Below are maximum atomic spin moment and gap between filled and empty levels for 10 hydrogen interstitials. Every value comes from r2SCAN calculations done in the unnamed code. No relaxation was part of these runs. The structures had already been relaxed with PBE.

| crystal | crystal structure | defect | max. spin moment of an atom (μB) | gap between filled and empty levels (eV) |
|---|---|---|---|---|
| NaAlO2 | R-3m | H interstitial, cell of 53 atoms | 0.5 | 2.65 |
| TlBr | rock salt | H interstitial, cell of 33 atoms | 0.7 | 1.63 |
| GeC7 | P-43m | H interstitial, cell of 65 atoms | 0.3 | 1.21 |
| Mg4Te3S | P3m1 | H interstitial, cell of 33 atoms | 0.4 | 1.03 |
| Li2TaNbO6 | R3 | H interstitial, cell of 41 atoms | 0.3 | 0.78 |
| V2ZnO6 | C2 | H interstitial, cell of 37 atoms | 0.7 | 0.68 |
| YTaO4 | P2/c | H interstitial, cell of 25 atoms | 0.2 | 0.64 |
| LiCoO2 | R-3m | H interstitial, +2% biaxial strain in the (0001) plane, cell of 29 atoms | 2.6 | 0.32 |
| CuAg3I4 | P-43m | H interstitial, cell of 33 atoms | 0.1 | 0.17 |
| NaCo5O3F5 | Cm | H interstitial, cell of 29 atoms | 2.5 | 0.00 |

Knowing the gap between filled and empty levels of a crystal here says little about its maximum atomic spin moment. The H interstitial in LiCoO2 has the largest maximum atomic spin moment of the set, 2.6 μB, while the smallest maximum atomic spin moment is that of the H interstitial in CuAg3I4, 0.1 μB.